# Density of states near the Fermi level and defect formation energy of point defects in crystals that contain ruthenium

The entries in the table are the density of states near the Fermi level and defect formation energy of 11 point defects in crystals that contain ruthenium, computed with r2SCAN in VASP 6.6.1.

| crystal | crystal structure | defect | DOS within 0.4 eV of the Fermi level (states/eV per atom) | defect formation energy (eV) |
|---|---|---|---|---|
| TiNbAl2Ru4 | P4/mmm | Al vacancy (site 1 of 2), cell of 31 atoms | 0.70 | 5.5 |
| BaRu2As2 | I4/mmm | Ru-on-As antisite, cell of 25 atoms | 0.68 | 4.7 |
| IrRu5 | R32 | Ir vacancy, cell of 23 atoms | 0.90 | 3.1 |
| LaAl2Ru2B | P4/mmm | Ru-on-Al antisite, cell of 24 atoms | 0.50 | 2.5 |
| YRu3B2 | P6/mmm | B vacancy, cell of 35 atoms | 0.71 | 2.3 |
| RuO2 | rutile | O vacancy, cell of 23 atoms | 0.61 | 2.2 |
| LaRu2As2 | I4/mmm | Ru interstitial, cell of 26 atoms | 0.45 | 2.0 |
| RuTe2 | Pa-3 | Ru vacancy, cell of 23 atoms | 0.39 | 1.3 |
| ZrRuP | P-62m | P-on-Ru antisite, cell of 27 atoms | 0.44 | 1.3 |
| Ir2RuSi6 | P-3m1 | Ru-on-Si antisite (next to 4 Ir), cell of 36 atoms | 0.40 | 1.0 |
| RuWN | P4/nmm | N vacancy, cell of 23 atoms | 0.66 | 0.6 |

The highest defect formation energy in the table belongs to the Al vacancy in TiNbAl2Ru4 (5.5 eV), the lowest to the N vacancy in RuWN (0.6 eV). If the crystals are compared in pairs, the one with the higher density of states near the Fermi level mostly has the higher defect formation energy too. The N vacancy in RuWN and the Ru interstitial in LaRu2As2 go against this trend. The N vacancy in RuWN has the higher density of states near the Fermi level of the two (0.66 states/eV per atom against 0.45 states/eV per atom), yet its defect formation energy, 0.6 eV, is lower than that of the Ru interstitial in LaRu2As2, 2.0 eV. The Al vacancy in TiNbAl2Ru4 and the B vacancy in YRu3B2 have nearly the same density of states near the Fermi level (0.70 states/eV per atom and 0.71 states/eV per atom), but clearly different values of defect formation energy, 5.5 eV and 2.3 eV. All defects are taken to be neutral. Their energies are given for atoms exchanged with the pure elements.